This table gives calculated lattice parameter c and minimum direct gap of 12 crystals of space group P-3m1 that contain carbon. The calculations were done with r2SCAN in the unnamed code.

| crystal | c (Å) | minimum direct gap (eV) |
|---|---|---|
| Y2CN2O2 | 8.180 | 4.383 |
| Hf2CN4 | 8.040 | 3.081 |
| SiCO4 | 8.010 | 2.383 |
| LiCuB2C2 | 7.207 | 1.248 |
| Cs2PdC2 | 5.279 | 1.948 |
| Rb2PdC2 | 5.267 | 1.727 |
| K2PdC2 | 5.260 | 1.603 |
| Na2PdC2 | 5.248 | 1.089 |
| Cs2PtC2 | 5.212 | 1.426 |
| Rb2PtC2 | 5.203 | 1.229 |
| K2PtC2 | 5.198 | 1.100 |
| Na2PtC2 | 5.184 | 0.511 |

At 4.383 eV, the minimum direct gap of Y2CN2O2 is the largest in the table. At 0.511 eV, that of Na2PtC2 is the smallest. For most crystals, the larger the lattice parameter c, the larger the minimum direct gap. LiCuB2C2 and Rb2PdC2 go against this. LiCuB2C2 has the larger lattice parameter c (7.207 Å against 5.267 Å), yet its minimum direct gap, 1.248 eV, is smaller than that of Rb2PdC2, 1.727 eV. Na2PdC2 and Rb2PtC2 also run against the trend. The lattice parameter c of Na2PdC2 is larger (5.248 Å against 5.203 Å), but the minimum direct gap of Na2PdC2, 1.089 eV, is smaller than the 1.229 eV found for Rb2PtC2. Going down the group in the series Na2PtC2 0.511 eV, K2PtC2 1.100 eV, Rb2PtC2 1.229 eV, Cs2PtC2 1.426 eV, the minimum direct gap rises at each step.